Here are calculated values for 8 calcium-doped crystals, covering substitution energy and gap between filled and empty levels, obtained with PBEsol using GPAW.

```json
[
  {"crystal": "NaInF4", "crystal structure": "R-3m", "defect": "Ca-doped, cell of 24 atoms", "substitution energy (eV)": -1.013, "gap between filled and empty levels (eV)": 0.000},
  {"crystal": "Ga3AgAs2Se2", "crystal structure": "P-4m2", "defect": "Ca-doped, cell of 32 atoms", "substitution energy (eV)": -2.419, "gap between filled and empty levels (eV)": 0.000},
  {"crystal": "TaFePb2O6", "crystal structure": "Fm-3m", "defect": "Ca-doped, cell of 40 atoms", "substitution energy (eV)": -1.907, "gap between filled and empty levels (eV)": 0.000},
  {"crystal": "InCuSe2", "crystal structure": "I-42d", "defect": "Ca-doped, cell of 32 atoms", "substitution energy (eV)": -1.631, "gap between filled and empty levels (eV)": 0.000},
  {"crystal": "Sr3Ti2O7", "crystal structure": "I4/mmm", "defect": "Ca-doped, cell of 48 atoms", "substitution energy (eV)": 0.378, "gap between filled and empty levels (eV)": 1.941},
  {"crystal": "Sr2GeS4", "crystal structure": "P2_1/m", "defect": "Ca-doped, cell of 28 atoms", "substitution energy (eV)": 0.446, "gap between filled and empty levels (eV)": 2.159},
  {"crystal": "Mg3B2O6", "crystal structure": "Pnnm", "defect": "Ca-doped, cell of 44 atoms", "substitution energy (eV)": -0.203, "gap between filled and empty levels (eV)": 5.099},
  {"crystal": "SrCl2", "crystal structure": "fluorite", "defect": "Ca-doped, cell of 48 atoms", "substitution energy (eV)": 0.465, "gap between filled and empty levels (eV)": 5.204}
]
```

Crystals with a higher substitution energy tend to have a larger gap between filled and empty levels as well, though the trend is not strict. This does not hold for Ca-doped Sr3Ti2O7 and Ca-doped Mg3B2O6: the substitution energy of Ca-doped Sr3Ti2O7 is higher (0.378 eV compared with −0.203 eV), but its gap between filled and empty levels is smaller, 1.941 eV against 5.099 eV. Averaged over the 3 entries that contain strontium, the gap between filled and empty levels is 3.101 eV, while the remaining crystals average 1.020 eV. The defect energies are for neutral defects, with atoms exchanged with the pure elements.